# Results for crystals of space group P3m1 that contain sulfur: lattice parameter a and density of states near the Fermi level

Below are calculated lattice parameter a and density of states near the Fermi level for 14 crystals of space group P3m1 that contain sulfur. The values come from rev-vdW-DF2 calculations run in VASP 6.6.1.

```
crystal      a (Å)  DOS within 0.2 eV of the Fermi level (states/eV per atom)
PtWSnS6     3.5065                                                       0.17
ZrTiVS6     3.4447                                                       0.25
Ti2PtSe4S2  3.5547                                                       0.26
HfWS4       3.4297                                                       0.28
HfTeS       3.7426                                                       0.30
Ti3Se5S     3.4964                                                       0.30
Al2CuSnS5   3.5762                                                       0.32
Al2CuGeS5   3.5281                                                       0.35
TiWTe2S2    3.4163                                                       0.49
Al2CuPbS5   3.5721                                                       0.49
ReWSe2S2    3.2089                                                       0.53
CuBiS2      3.8834                                                       0.54
TiReTe2S2   3.4622                                                       0.89
Nb2SeS3     3.3547                                                       0.90
```

Lattice parameter a and density of states near the Fermi level show no consistent trend with respect to each other here. Replacing one element by the next one down its group does not shift the lattice parameter a consistently: Al2CuGeS5 3.5281 Å, Al2CuSnS5 3.5762 Å, Al2CuPbS5 3.5721 Å.